**Results for crystals that contain tellurium: minimum optical phonon frequency and density of states near the Fermi level**

For this table we calculated the minimum optical phonon frequency and density of states near the Fermi level of 8 crystals that contain tellurium, using PBE as implemented in CP2K.

| crystal | min. optical phonon at Γ (cm⁻¹) | DOS within 0.2 eV of the Fermi level (states/eV per atom) |
|---|---|---|
| CoNiTe2 (P-3m1) | 111 | 0.8 |
| IrTe2 (Pnnm) | 74 | 0.8 |
| IrTe2 (CdI2 type) | 113 | 0.7 |
| RhTe2 (CdI2 type) | 108 | 0.6 |
| P2Te (P6_3/mmc) | −69 | 0.6 |
| AlAgTe2 (R-3m) | 52 | 0.4 |
| GaAuTe2 (R3m) | 46 | 0.3 |
| CsAlTeS (Pmm2) | 35 | 0.1 |

If you sort by minimum optical phonon frequency, IrTe2 (CdI2 type) comes out on top with 113 cm⁻¹, while P2Te sits at the bottom with −69 cm⁻¹. There is a general trend in the table for the minimum optical phonon frequency to be higher where the density of states near the Fermi level is higher. One exception is P2Te. Its density of states near the Fermi level is higher than that of GaAuTe2 (0.6 states/eV per atom against 0.3 states/eV per atom), yet its minimum optical phonon frequency is lower (−69 cm⁻¹ against 46 cm⁻¹). In the phonon table below, a negative frequency stands for an imaginary one. An imaginary frequency means the structure is not stable in this form.